This table contains 8 crystals of space group R-3m that contain silicon with their phonon-limited resistivity at 300 K, formation energy, mean nearest-neighbour distance and elastic constant C13, calculated with PBEsol in the unnamed code.

```
crystal  resistivity from phonons at 300 K (μΩ cm)  formation energy (eV/atom)  mean nearest-neighbour distance (Å)  C13 (GPa)
ZrNbSi2                                         53                     -0.5160                               2.5852        122
HfNbSi2                                         50                     -0.4362                               2.5785        124
ZrTaSi2                                         47                     -0.4357                               2.5854        126
SrSi2                                           33                     -0.3558                               2.6964         23
HfNiSi4                                         33                     -0.4285                               2.3672         85
TiNiSi4                                         31                     -0.4261                               2.3519         74
ZrNiSi4                                         27                     -0.4857                               2.3720         81
TaSiC2                                          17                      0.0567                               2.0917        129
```

Among the crystals listed, elastic constant C13 is highest for TaSiC2 and lowest for SrSi2, with 129 GPa and 23 GPa respectively. Elastic constant C13 and mean nearest-neighbour distance show no clear relation in this table. In the series TiNiSi4 74 GPa, ZrNiSi4 81 GPa, HfNiSi4 85 GPa, one element is replaced by the next heavier member of its group, and elastic constant C13 rises at each step.